Crystals of space group Pm-3m: calculated product of resistivity and mean free path, phonon-limited resistivity at 300 K and Debye temperature

The following values of product of resistivity and mean free path, phonon-limited resistivity at 300 K and Debye temperature for 18 crystals of space group Pm-3m are calculated, not measured. The calculations used PBEsol as implemented in the unnamed plane-wave code. No calculation is needed for the mean atomic mass, which is determined by the formula.

| crystal | resistivity × mean free path (×10⁻¹⁶ Ω m²) | resistivity from phonons at 300 K (μΩ cm) | mean atomic mass (u) | elastic Debye temperature (K) |
|---|---|---|---|---|
| Ti4O | 10.1 | 25.55 | 41 | 580.44 |
| La3MgO | 12.3 | 20.63 | 91 | 270.09 |
| La3ZrO | 12.5 | 42.10 | 105 | 245.89 |
| Mg3InC | 12.8 | 9.92 | 40 | 424.67 |
| La3ScO | 13.0 | 26.27 | 96 | 261.28 |
| Sc3AlO | 13.3 | 26.85 | 36 | 577.23 |
| Sc3GaO | 14.0 | 26.24 | 44 | 529.32 |
| Ti3CdC | 14.1 | 32.52 | 54 | 571.07 |
| Y3AlO | 14.5 | 24.16 | 62 | 403.50 |
| Y3GaO | 15.3 | 24.47 | 70 | 370.30 |
| Y3InO | 15.5 | 23.15 | 80 | 347.89 |
| La3GaO | 15.6 | 24.45 | 100 | 268.06 |
| La3InO | 17.2 | 21.45 | 110 | 265.17 |
| La3AlN | 17.8 | 32.69 | 92 | 308.27 |
| Y3MgO | 17.8 | 29.22 | 61 | 387.53 |
| Ba3MgO | 18.4 | 72.92 | 90 | 174.95 |
| La3InN | 19.0 | 33.74 | 109 | 284.27 |
| Sc3ZnO | 19.7 | 21.61 | 43 | 558.12 |

Of the crystals listed, Ti4O has the highest Debye temperature (580.44 K) and Ba3MgO the lowest (174.95 K). There is a broad tendency for the mean atomic mass to fall as the Debye temperature rises, with some exceptions. La3InN and Ba3MgO run against this trend. The Debye temperature of La3InN is higher (284.27 K versus 174.95 K), while its mean atomic mass is higher (109 u versus 90 u).